Calculations with SevenNet-0 in SevenNet 0.13.0 give the elastic constant C13, mean nearest-neighbour distance, elastic constant C33 and elastic constant C11 of the 8 crystals that contain strontium listed in the table below.

```json
[
  {"crystal": "Sr2HfTiO6 (P4/mmm)", "C13 (GPa)": 93.0, "mean nearest-neighbour distance (Å)": 2.16, "C33 (GPa)": 324.14, "C11 (GPa)": 292.4},
  {"crystal": "SrZrTi2O6 (P4/mmm)", "C13 (GPa)": 111.7, "mean nearest-neighbour distance (Å)": 2.09, "C33 (GPa)": 330.74, "C11 (GPa)": 284.4},
  {"crystal": "Sr2TiPbO6 (P4/mmm)", "C13 (GPa)": 70.3, "mean nearest-neighbour distance (Å)": 2.17, "C33 (GPa)": 257.09, "C11 (GPa)": 249.0},
  {"crystal": "Sr2HfSnO6 (P4/m)", "C13 (GPa)": 94.7, "mean nearest-neighbour distance (Å)": 2.19, "C33 (GPa)": 308.69, "C11 (GPa)": 230.7},
  {"crystal": "Sr2TiNbS6 (P4/mmm)", "C13 (GPa)": 31.6, "mean nearest-neighbour distance (Å)": 2.55, "C33 (GPa)": 112.88, "C11 (GPa)": 121.3},
  {"crystal": "SrPb2F6 (P-3m1)", "C13 (GPa)": 44.8, "mean nearest-neighbour distance (Å)": 2.56, "C33 (GPa)": 90.42, "C11 (GPa)": 95.6},
  {"crystal": "Sr3LaSi8 (R32)", "C13 (GPa)": 48.5, "mean nearest-neighbour distance (Å)": 2.66, "C33 (GPa)": 94.01, "C11 (GPa)": 73.2},
  {"crystal": "Sr3EuSi8 (R32)", "C13 (GPa)": 47.9, "mean nearest-neighbour distance (Å)": 2.66, "C33 (GPa)": 85.89, "C11 (GPa)": 73.0}
]
```

Crystals with a larger mean nearest-neighbour distance tend to have a lower elastic constant C11, though the rule is not without exceptions. The tendency does not hold for Sr2HfTiO6 and SrZrTi2O6. Here the crystal with the larger mean nearest-neighbour distance, Sr2HfTiO6 (2.16 Å against 2.09 Å), has the higher elastic constant C11: 292.4 GPa against 284.4 GPa.